**Calculated Poisson's ratio, elastic constant C13 and Young's modulus: crystals that contain copper**

Let me start with what is in the table: 14 crystals that contain copper and their Poisson's ratio, elastic constant C13 and Young's modulus, each value from a CP2K 2026.2 calculation with LDA.

| crystal | structure | Poisson's ratio | C13 (GPa) | Young's modulus (GPa) |
|---|---|---|---|---|
| Ga2CuPS2 | I-4m2 | 0.2932 | 72.8 | 114.8 |
| ZnCuAgGeS4 | I-4 | 0.3427 | 73.3 | 80.5 |
| GaCuS2 | P6_3/mmc | 0.3824 | 51.8 | 58.2 |
| CuInS2 | P-4m2 | 0.3476 | 70.3 | 75.6 |
| In2CuAsSe2 | I-4m2 | 0.3297 | 54.0 | 66.1 |
| AlCuAg | P3m1 | 0.3587 | 89.3 | 110.6 |
| CuI2 | P4_2/nmc | 0.3601 | 18.5 | 19.3 |
| AlNiCu | P3m1 | 0.3323 | 109.4 | 168.7 |
| NiCu2Hg | P4/mmm | 0.3450 | 145.6 | 164.2 |
| CuAsPCl | P3m1 | 0.3372 | 35.8 | 51.2 |
| YCuO2 | P6_3/mmc | 0.3824 | 105.1 | 98.2 |
| Al2CuAgTe4 | I-42m | 0.3287 | 47.7 | 59.3 |
| Al3CoCu | P3m1 | 0.2288 | 66.4 | 228.1 |
| CuPbO2 | P4mm | 0.2929 | 33.1 | 77.5 |

If we look down the elastic constant C13 column, NiCu2Hg has the highest elastic constant C13, 145.6 GPa, while CuI2 has the lowest elastic constant C13, 18.5 GPa. As a rough rule in this table, a higher Young's modulus goes along with a higher elastic constant C13, with some exceptions.

Not every pair fits. With 228.1 GPa, Al3CoCu has a higher Young's modulus than YCuO2 (98.2 GPa), and still its elastic constant C13 of 66.4 GPa is lower than that of YCuO2, 105.1 GPa. If you put CuPbO2 next to GaCuS2, you see the tendency fail again. The Young's modulus of CuPbO2 is higher (77.5 GPa against 58.2 GPa), but its elastic constant C13 (33.1 GPa) is lower than that of GaCuS2 (51.8 GPa).